### Computed density and formation energy for crystals that contain oxygen

Each row of the table is one of 10 crystals that contain oxygen. The columns give the density and formation energy. These are results of MACE-MPA-0 calculations in MACE.

| crystal | structure | density (g/cm³) | formation energy (eV/atom) |
|---|---|---|---|
| Bi4PClO4 | C2/m | 7.9 | −1.02 |
| MgZn4SnO6 | P3m1 | 5.2 | −1.66 |
| AlCuSn2O6 | R3 | 6.2 | −1.78 |
| Zr2SiGeO8 | Cmm2 | 5.2 | −2.76 |
| Lu2CuO4 | I4/mmm | 9.5 | −2.87 |
| MgSc2Al2CdO8 | Pm | 4.2 | −2.98 |
| SrCa3O4 | C2/m | 3.8 | −3.01 |
| Ba3Zr2SnO9 | P-3m1 | 6.3 | −3.04 |
| ScTaO4 | P2_1 | 7.2 | −3.32 |
| Ba3Zr2HfO9 | Cmmm | 6.7 | −3.43 |

The highest density in the table belongs to Lu2CuO4, at 9.5 g/cm³. The lowest belongs to SrCa3O4, at 3.8 g/cm³. The formation energy does not tell us much about the density here. SrCa3O4 and Ba3Zr2SnO9 have nearly the same formation energy: −3.01 eV/atom and −3.04 eV/atom. Their densities differ clearly: 3.8 g/cm³ and 6.3 g/cm³.